# Computed density and formation energy across crystals that contain tellurium

This table gives the density and formation energy of 10 crystals that contain tellurium as calculated with PBEsol in VASP. The column of mean atomic mass comes from the formula, not from the calculations.

| crystal | density (g/cm³) | formation energy (eV/atom) | mean atomic mass (u) |
|---|---|---|---|
| ZnCdHg2Te4 (Cm) | 6.9 | −0.25 | 136.2 |
| CrPb2TeSe2 (P3m1) | 8.2 | −0.30 | 125.3 |
| Cd4HgTe4Se (P1) | 6.2 | −0.36 | 124.0 |
| Mn3TlTe3 (P6_3/m) | 8.2 | −0.18 | 107.4 |
| AlGaAg2Te4 (I-4) | 5.7 | −0.26 | 102.9 |
| La4Te3O3 (P2/m) | 6.6 | −2.22 | 98.6 |
| TiTeSe (P3m1) | 6.0 | −0.94 | 84.8 |
| GaAgTeS (Aem2) | 5.5 | −0.31 | 84.3 |
| Mg2GeTe2O2 (Cm) | 4.8 | −1.27 | 58.3 |
| Mg3CdTeSeS2 (Pmm2) | 3.6 | −1.01 | 57.0 |

No crystal here exceeds Mn3TlTe3 in formation energy, which reaches −0.18 eV/atom, and none falls below La4Te3O3, which comes to −2.22 eV/atom. As a rule, where the formation energy is higher, the mean atomic mass is higher too. Mn3TlTe3 and CrPb2TeSe2 go against this tendency: Mn3TlTe3 has the higher formation energy (−0.18 eV/atom against −0.30 eV/atom), yet its mean atomic mass is lower, 107.4 u against 125.3 u. Calculations of this kind do not show whether all of these crystals can be made, and some of them exist only on paper.